Calculated lattice parameter b and lattice parameter c of crystals of space group Pnnm

For each of 6 crystals of space group Pnnm the table gives lattice parameter b and lattice parameter c from TPSS calculations run in VASP 6.6.1.

```
crystal  b (Å)  c (Å)
FeTe2    6.231   3.87
RuSb2    6.719   3.19
RuTe2    6.446   4.04
PtGe2    6.279   2.93
PtSi2    6.050   2.80
FeS2     5.417   3.38
```

The lattice parameter c is largest for RuTe2 (4.04 Å) and smallest for PtSi2 (2.80 Å). No pattern connecting lattice parameter c and lattice parameter b emerges from this table.